## Degree of spin polarisation near the Fermi level and net spin moment per atom of crystals that contain palladium

For 13 crystals that contain palladium, the table gives the degree of spin polarisation near the Fermi level and net spin moment per atom as calculated in Quantum ESPRESSO at the r2SCAN level. The geometries used here come from earlier relaxations with PBEsol. No calculation is needed for the mean atomic mass, since the formula determines it.

| crystal | structure | mean atomic mass (u) | degree of spin polarisation (%) | net moment per atom (μB) |
|---|---|---|---|---|
| Fe5Co4Pd | P4/mmm | 62 | 22.35 | 2.291 |
| MnCoPdPt | Pmmm | 104 | 50.33 | 1.649 |
| MnFeNiPd | P4mm | 69 | 56.20 | 2.034 |
| Fe2PdPt | I4/mmm | 103 | 59.90 | 1.802 |
| MnFe6Pd | P4/mmm | 62 | 61.72 | 2.617 |
| CoPd | P4/mmm | 83 | 68.69 | 1.222 |
| Co2Pd | P-6m2 | 75 | 69.32 | 1.401 |
| Fe2Pd | P-6m2 | 73 | 71.42 | 2.109 |
| FePd | CsCl type | 81 | 74.44 | 1.827 |
| Ni2Pd | CdI2 type | 75 | 78.71 | 0.611 |
| Ni2PdPt | Pmm2 | 105 | 79.44 | 0.614 |
| NiPd | P-3m1 | 83 | 79.67 | 0.541 |
| Ni3Pd | Cu3Au type | 71 | 82.67 | 0.627 |

The degree of spin polarisation near the Fermi level ranges from 22.35 % for Fe5Co4Pd to 82.67 % for Ni3Pd. Crystals with a larger net spin moment per atom mostly have a lower degree of spin polarisation near the Fermi level. The tendency does not hold for Fe2Pd and MnCoPdPt. Although Fe2Pd has a larger net spin moment per atom (2.109 μB against 1.649 μB), its degree of spin polarisation near the Fermi level of 71.42 % is higher than the 50.33 % of MnCoPdPt. The mean degree of spin polarisation near the Fermi level is 52.67 % among the 4 crystals that contain cobalt and 71.57 % among the rest.